## Calculated values of formation energy, density and mean nearest-neighbour distance for crystals that contain gallium

For 11 crystals that contain gallium, the formation energy, density and mean nearest-neighbour distance were calculated with SevenNet-0, using SevenNet, and are given in the following table. Mean atomic masses are included for reference. They are fixed by the formula and are not calculated quantities.

| crystal | formation energy (eV/atom) | mean atomic mass (u) | density (g/cm³) | mean nearest-neighbour distance (Å) |
|---|---|---|---|---|
| LiGaO2 (P3m1) | -1.8764 | 27 | 4.0 | 1.86 |
| Ga2In2SbAs3 (Pm) | -0.2302 | 89 | 5.3 | 2.57 |
| Sc2AlGaO6 (R3) | -2.9808 | 28 | 4.5 | 1.95 |
| K2GaAuCl6 (Fm-3m) | -1.2574 | 56 | 3.5 | 2.69 |
| AlGa2In3N6 (Cm) | -0.3112 | 50 | 6.0 | 2.02 |
| LiMg14Ga (Amm2) | -0.0264 | 26 | 2.0 | 3.09 |
| GaInAsP (P3m1) | -0.2920 | 73 | 4.8 | 2.46 |
| AlGa3InAs5 (Imm2) | -0.3474 | 73 | 4.9 | 2.51 |
| Al2Ga3Sb5 (Imm2) | -0.1604 | 87 | 4.8 | 2.69 |
| LiGaTe2 (R3m) | -0.5675 | 83 | 4.6 | 2.63 |
| ScAlGa2O6 (P1) | -2.5499 | 31 | 4.6 | 1.87 |

Crystals with a higher formation energy tend to have a larger mean nearest-neighbour distance as well. A counterexample is provided by GaInAsP and K2GaAuCl6. The formation energy is -0.2920 eV/atom for GaInAsP and -1.2574 eV/atom for K2GaAuCl6, so that of GaInAsP is higher. The mean nearest-neighbour distance is 2.46 Å for GaInAsP and 2.69 Å for K2GaAuCl6, so that of GaInAsP is smaller. Another case of this kind concerns LiGaO2 and Sc2AlGaO6. Although the formation energy of LiGaO2 (-1.8764 eV/atom) is higher than that of Sc2AlGaO6 (-2.9808 eV/atom), the mean nearest-neighbour distance of LiGaO2, 1.86 Å, is smaller than the 1.95 Å found for Sc2AlGaO6. The largest mean nearest-neighbour distance in the table belongs to LiMg14Ga, with 3.09 Å, and the smallest to LiGaO2, with 1.86 Å.